Below are calculated values for 8 crystals of space group Pmmm. The table gives the density and lattice parameter b, computed with PET-OMAD-S+D3(BJ) in UPET 0.3.1.

```
crystal,density (g/cm³),b (Å)
ZrHfGe2O8,6.839,6.55
HfTi3O8,5.822,6.53
Si3GeO8,4.841,5.98
SrHfTiPbO6,8.118,5.59
Cs2GeSnBr3Cl3,4.198,5.56
SrCaTiSnO6,5.337,5.54
KAlAgF5,3.878,5.44
Mg3ZnO4,4.545,4.19
```

Crystals with a higher density mostly have a larger lattice parameter b as well. SrHfTiPbO6 and HfTi3O8 go against this. SrHfTiPbO6 has a higher density (8.118 g/cm³ against 5.822 g/cm³), yet its lattice parameter b is smaller (5.59 Å against 6.53 Å). The mean lattice parameter b is 6.22 Å for the 3 crystals that contain hafnium, and 5.34 Å for the others.